## Point defects in crystals that contain titanium and their calculated outward shift of the neighbours, maximum shift of a host atom and density of states near the Fermi level

The outward shift of the neighbours, maximum shift of a host atom and density of states near the Fermi level of 9 point defects in crystals that contain titanium were calculated with PBEsol, using VASP, and are collected in the table.

| crystal | crystal structure | defect | mean outward shift of neighbours (Å) | max. shift of a host atom (Å) | DOS within 0.4 eV of the Fermi level (states/eV per atom) |
|---|---|---|---|---|---|
| TiIrSi2 | P2_1/m | Ir-on-Si antisite (6-fold site), cell of 32 atoms | 0.17 | 0.6 | 0.546 |
| ZrTiNbN3 | Imm2 | Nb vacancy, cell of 29 atoms | 0.07 | 0.1 | 0.365 |
| TiSi2 | Cmcm | Si vacancy (8-fold site), cell of 29 atoms | -0.03 | 0.1 | 0.329 |
| TiFe | CsCl type | Ti vacancy, cell of 31 atoms | 0.04 | 0.1 | 0.508 |
| TiAlNi2 | Heusler | Al-on-Ni antisite, cell of 32 atoms | 0.08 | 0.1 | 0.718 |
| TiTa3Al2C2 | P3m1 | Ti vacancy, cell of 31 atoms | 0.06 | 0.1 | 0.338 |
| TiOs | CsCl type | Os vacancy, cell of 31 atoms | -0.07 | 0.1 | 0.296 |
| Ti2Ni | antifluorite | Ti-on-Ni antisite, cell of 24 atoms | 0.06 | 0.1 | 1.561 |
| Hf4TiN5 | C2/m | N vacancy (next to 6 Hf), cell of 29 atoms | 0.04 | 0.0 | 0.361 |

With 0.17 Å, the Ir-on-Si antisite in TiIrSi2 shows the largest outward shift of the neighbours of the crystals listed, whereas the Os vacancy in TiOs shows the smallest outward shift of the neighbours, -0.07 Å. A larger outward shift of the neighbours generally goes with a higher density of states near the Fermi level in this set. Comparing the Ir-on-Si antisite in TiIrSi2 with the Ti-on-Ni antisite in Ti2Ni gives a counterexample. The outward shift of the neighbours of the Ir-on-Si antisite in TiIrSi2 (0.17 Å) exceeds that of the Ti-on-Ni antisite in Ti2Ni (0.06 Å), while the density of states near the Fermi level of the Ir-on-Si antisite in TiIrSi2 (0.546 states/eV per atom) is lower than that of the Ti-on-Ni antisite in Ti2Ni (1.561 states/eV per atom).